## Band gap, electron affinity and ionisation energy of films with (11-20) faces

This file covers 6 films with (11-20) faces. Their band gap, electron affinity and ionisation energy are results of calculations with PBEsol+D3(BJ) in GPAW 26.7.0, not measured values. Before the present calculations, each structure was relaxed with PBE.

```
crystal          crystal structure    film  band gap (eV)  electron affinity (eV)  ionisation energy (eV)
AlH3(11-20)                   R-3c   6.7 Å            2.1                   4.259                     6.4
Al2SbAs(11-20)                 R3m   8.5 Å            0.9                   4.219                     5.1
Cs2HF(11-20)                  R-3m   8.8 Å            2.4                   0.680                     3.1
ZnSiN2(11-20)                  R3m   7.6 Å            1.2                   4.407                     5.6
CdSe(11-20)              NiAs type  10.2 Å            0.7                   4.948                     5.6
GaInSbAs(11-20)                R3m   4.4 Å            1.2                   3.850                     5.0
```

Across the table, the electron affinity mostly rises with the ionisation energy, though not in every case. AlH3(11-20) and CdSe(11-20) run against the tendency: with an ionisation energy of 6.4 eV against 5.6 eV, AlH3(11-20) has the higher ionisation energy, whereas its electron affinity, 4.259 eV against 4.948 eV, is smaller. Within the table, the ionisation energy is highest for AlH3(11-20), at 6.4 eV, and lowest for Cs2HF(11-20), at 3.1 eV.